This table holds calculated ionisation energy, electron affinity and minimum direct gap for 10 films that contain aluminium. The method was SCAN, run in VASP 6.6.1. The structures were relaxed beforehand with r2SCAN.

```
crystal,crystal structure,film,ionisation energy (eV),electron affinity (eV),minimum direct gap (eV)
Al2BAsP2(100),Imm2,5.5 Å,5.59,5.184,0.59
AlIn2AsP2(010),Cm,4.1 Å,5.72,3.569,2.21
Al4GaAsP4(11-20),R3m,5.8 Å,5.72,5.063,0.70
Al3Ga2As5(11-20),R3m,8.0 Å,5.44,4.086,1.76
Al4GaSb5(100),Imm2,8.7 Å,5.00,4.093,0.92
AlGa2Sb2As(11-20),P3m1,4.2 Å,5.24,3.728,1.67
AlIn2SbAs2(100),Imm2,6.5 Å,5.05,4.583,0.85
Al3Ga2Sb5(100),Imm2,6.5 Å,4.97,4.786,0.41
Al5As3P2(100),I-4m2,7.9 Å,5.73,4.216,1.97
TaAlO4(001),P2/c,9.8 Å,7.08,3.674,3.41
```

The highest ionisation energy belongs to TaAlO4(001), with 7.08 eV. The lowest ionisation energy belongs to Al3Ga2Sb5(100), with 4.97 eV. Crystals with a larger minimum direct gap tend to have a higher ionisation energy as well. The rule is not strict. Al4GaSb5(100) is an exception. Its minimum direct gap is larger than that of Al2BAsP2(100) (0.92 eV against 0.59 eV). Yet its ionisation energy is lower: 5.00 eV against 5.59 eV. For the 4 crystals that contain antimony, the ionisation energy averages 5.06 eV. For all the others it averages 5.88 eV.